Listed in this table are 10 crystals that contain manganese, together with their formation energy and net spin moment per atom. All values were calculated with PBE using VASP 6.6.1.

```
crystal               formation energy (eV/atom)  net moment per atom (μB)
Rb5MnSi2 (P6_3/mmc)                        0.294                      0.00
Ba2SrMn5 (Ama2)                            0.519                      0.00
YMn2Al2 (Imma)                            −0.192                      0.00
Cs2MnAuCl6 (P-3m1)                        −1.224                      0.40
HfV3Mn12 (Pmm2)                            0.098                      0.48
Ti2MnCdO6 (R3)                            −2.353                      0.50
HfMnInNi2 (P4_2/mnm)                      −0.190                      0.69
MnZnPd4 (P2_1/m)                          −0.344                      0.77
MnNi3 (Cu3Au type)                        −0.117                      1.22
Mn3Co5C2 (P4/mbm)                          0.072                      1.40
```

For the crystals listed, knowledge of the formation energy gives little indication of the net spin moment per atom.